Using the unnamed code at the r2SCAN level, we calculated the net spin moment per atom, density of states near the Fermi level, mean nearest-neighbour distance and work function of 10 films with (111) faces that contain platinum. The values are listed below.

```
crystal          crystal structure                     film  net moment per atom (μB)  DOS within 0.2 eV of the Fermi level (states/eV per atom)  mean nearest-neighbour distance (Å)  work function (eV)
VPt3(111)               Cu3Au type                   13.6 Å                      0.29                                                      0.995                               2.6882                 5.2
Zn2Co3Pt15(111)                  –  11 Å, Zn at the surface                      0.48                                                      0.888                               2.6890                 5.2
Ti2Co3Pt15(111)                  –  11 Å, Ti at the surface                      0.48                                                      0.973                               2.6840                 5.3
CoPt3(111)                       –  11 Å, Co at the surface                      0.77                                                      0.791                               2.6862                 5.3
GdScPt6(111)                     –   9 Å, Sc at the surface                      0.88                                                      0.862                               2.8130                 4.8
GdZrPt6(111)                     –   9 Å, Zr at the surface                      0.89                                                      0.833                               2.7980                 5.1
LaGdPt6(111)                     –   9 Å, La at the surface                      0.89                                                      0.828                               2.8453                 3.2
Fe2Co3Pt15(111)                  –  11 Å, Fe at the surface                      0.91                                                      0.828                               2.6858                 5.4
MnPt3(111)              Cu3Au type                    6.8 Å                      1.24                                                      0.822                               2.7380                 5.2
GdPt3(111)              Cu3Au type                   11.8 Å                      1.77                                                      0.807                               2.8717                 4.3
```

As the density of states near the Fermi level becomes higher, the net spin moment per atom mostly becomes smaller, with some exceptions. The trend does not hold everywhere. Compare Fe2Co3Pt15(111) and CoPt3(111), with a density of states near the Fermi level of 0.828 states/eV per atom and 0.791 states/eV per atom respectively. Although Fe2Co3Pt15(111) has the higher density of states near the Fermi level, its net spin moment per atom of 0.91 μB is larger than the 0.77 μB found for CoPt3(111).